The mean nearest-neighbour distance, electron affinity and minimum direct gap of 11 films that contain nitrogen follow, all computed in SIESTA 5.4.2 with PW91.

| crystal | crystal structure | film | mean nearest-neighbour distance (Å) | electron affinity (eV) | minimum direct gap (eV) |
|---|---|---|---|---|---|
| Al2PN(11-20) | R3m | 3.4 Å | 1.950 | 3.0 | 2.775 |
| Sc2Ga5In3N10(11-20) | – | 8 Å, Sc at the surface | 1.981 | 2.8 | 1.379 |
| GaInN2(11-20) | – | 8 Å, In at the surface | 1.986 | 4.6 | 0.778 |
| In2PN(11-20) | P3m1 | 5.8 Å | 2.258 | 4.6 | 0.657 |
| Li2HfN2(10-11) | P-3m1 | 5.0 Å | 2.069 | 0.6 | 2.066 |
| GaN(001) | – | 8 Å, Ga at the surface | 2.112 | 4.4 | 1.850 |
| Li2SnN2(10-11) | P-3m1 | 5.1 Å | 2.154 | 2.7 | 1.183 |
| Al2Ga5In3N10(11-20) | – | 8 Å, Al at the surface | 1.934 | 4.6 | 1.053 |
| LaCuNCl(11-20) | R3m | 8.0 Å | 2.022 | 1.5 | 2.043 |
| LaVN2F2(110) | Imma | 10.7 Å | 1.893 | 3.9 | 1.412 |
| Ga5In3Bi2N10(11-20) | – | 8 Å, Bi at the surface | 1.999 | 3.2 | 1.490 |

In this set, electron affinities do not follow mean nearest-neighbour distances in any clear way. Compare Sc2Ga5In3N10(11-20) and GaInN2(11-20). Their mean nearest-neighbour distances nearly match at 1.981 Å and 1.986 Å, while their electron affinities stand clearly apart at 2.8 eV and 4.6 eV. At the top in mean nearest-neighbour distance stands In2PN(11-20) with 2.258 Å, at the bottom LaVN2F2(110) with 1.893 Å.